Calculations with SCAN, performed in VASP 6.6.1, provide the ionisation energy and minimum direct gap of the 7 films that contain nitrogen tabulated below. All calculations used structures that had previously been relaxed with r2SCAN.

| crystal | crystal structure | film | ionisation energy (eV) | minimum direct gap (eV) |
|---|---|---|---|---|
| YScN2(100) | P4/nmm | 10.1 Å | 3.1 | 1.01 |
| CaCd2C3N6(010) | C2/m | 5.3 Å | 5.4 | 2.81 |
| Ge2SnN4(010) | P2_1/m | 4.8 Å | 6.1 | 0.27 |
| B3P2N(100) | Imm2 | 9.0 Å | 5.9 | 1.73 |
| Ge2SiN4(010) | P2_1/m | 6.0 Å | 6.4 | 1.64 |
| InAlN2(010) | Cm | 8.3 Å | 5.5 | 1.34 |
| Al3InN4(010) | Cm | 8.0 Å | 5.6 | 1.92 |

Among the entries, Ge2SiN4(010) has the highest ionisation energy, at 6.4 eV, and YScN2(100) has the lowest ionisation energy, at 3.1 eV. No clear relation between ionisation energy and minimum direct gap can be seen in this table. With an ionisation energy of 5.4 eV, CaCd2C3N6(010) is nearly matched by InAlN2(010) (5.5 eV) in this respect, yet the minimum direct gap differs markedly, being 2.81 eV for CaCd2C3N6(010) and 1.34 eV for InAlN2(010).